**The formation energy and density of crystals of three elements**

For 12 crystals of three elements, the formation energy and density were calculated with SevenNet-0, using SevenNet 0.13.0. The results are collected in the table that follows. Mean atomic masses follow from the chemical formulas and are therefore not computed quantities.

| crystal | structure | mean atomic mass (u) | formation energy (eV/atom) | density (g/cm³) |
|---|---|---|---|---|
| LiAlSe2 | R3m | 47.97 | −1.00 | 3.37 |
| Mg3Ti2O7 | Cmc2_1 | 23.39 | −2.89 | 3.74 |
| GeSn3F8 | C2 | 48.40 | −2.22 | 4.23 |
| NaInF4 | R-3m | 35.63 | −2.57 | 4.42 |
| MgZn3O4 | Amm2 | 35.56 | −1.75 | 4.57 |
| ScGaN2 | C2/m | 35.67 | −1.02 | 5.52 |
| In3Cu5O4 | Cm | 60.52 | −0.52 | 6.29 |
| YInN2 | P4/mmm | 57.94 | −0.78 | 6.88 |
| HfSn3O8 | P2 | 55.22 | −2.14 | 7.40 |
| Nb2InC | P6_3/mmc | 78.16 | −0.46 | 8.03 |
| Gd2AuAs4 | P-4m2 | 115.88 | −0.89 | 8.65 |
| CrPtAs | P-62m | 107.33 | −0.19 | 10.66 |

Of all the entries, CrPtAs shows the highest formation energy and Mg3Ti2O7 the lowest: −0.19 eV/atom against −2.89 eV/atom. Read row by row, the table suggests that the mean atomic mass mostly follows the formation energy upward. The trend fails for LiAlSe2 against HfSn3O8: LiAlSe2 leads in formation energy (−1.00 eV/atom against −2.14 eV/atom), but its mean atomic mass is lower (47.97 u against 55.22 u).